Listed: mean nearest-neighbour distance, density and effective electron mass of 11 crystals of space group Amm2 that contain oxygen, computed with PBEsol in VASP.

| crystal | mean nearest-neighbour distance (Å) | density (g/cm³) | electron mass (mₑ) |
|---|---|---|---|
| CaTiO3 | 1.9674 | 3.9 | 0.689 |
| TaPb2SbO6 | 2.0642 | 8.8 | 0.605 |
| Mn2SeSO8 | 1.6558 | 3.9 | 1.252 |
| CaTi2PbO6 | 1.9791 | 6.1 | 0.758 |
| Ca2TiSnO6 | 1.9955 | 4.6 | 1.276 |
| LiLaTi2O6 | 1.9556 | 4.8 | 1.046 |
| LaNbPb2O6 | 2.0659 | 7.0 | 0.545 |
| BeSiCO | 1.7445 | 3.0 | 0.291 |
| Ca2ZrTiO6 | 2.0021 | 4.0 | 0.780 |
| Al4SiSnO10 | 1.8313 | 4.2 | 0.538 |
| Sr2ScNbO6 | 2.0924 | 5.1 | 1.107 |

Sr2ScNbO6 has the largest mean nearest-neighbour distance in the table, at 2.0924 Å. Mn2SeSO8 has the smallest, at 1.6558 Å. A tendency is seen: as the mean nearest-neighbour distance rises, the density mostly rises with it. Compare Ca2ZrTiO6 (mean nearest-neighbour distance 2.0021 Å, density 4.0 g/cm³) with LiLaTi2O6 (mean nearest-neighbour distance 1.9556 Å, density 4.8 g/cm³). Ca2ZrTiO6 has the larger mean nearest-neighbour distance, yet the lower density.